For 7 crystals of space group P-4m2 we calculated the formation energy, volume per atom and density of states near the Fermi level with mBEEF in VASP, and the table collects the results.

| crystal | formation energy (eV/atom) | volume per atom (Å³) | DOS within 0.2 eV of the Fermi level (states/eV per atom) |
|---|---|---|---|
| TiAl2W5 | -0.1438 | 15.0 | 0.456 |
| Ge3Sn | 0.0576 | 26.1 | 0.030 |
| Al2TeC | -0.1618 | 18.6 | 0.158 |
| TaAl2W5 | -0.1353 | 15.2 | 0.282 |
| NbAl2W5 | -0.1398 | 15.2 | 0.279 |
| Al2W5Mo | -0.1247 | 14.9 | 0.412 |
| Ge3Pb | 0.1599 | 27.1 | 0.079 |

Of all the crystals here, Ge3Pb has the largest volume per atom, at 27.1 Å³, and Al2W5Mo has the smallest, at 14.9 Å³. Roughly speaking, the crystals with the higher density of states near the Fermi level are the ones with the smaller volume per atom, though there are exceptions. TiAl2W5 and Al2W5Mo go against the trend. TiAl2W5 has the higher density of states near the Fermi level of the two (0.456 states/eV per atom versus 0.412 states/eV per atom), but its volume per atom of 15.0 Å³ is larger than the 14.9 Å³ we get for Al2W5Mo.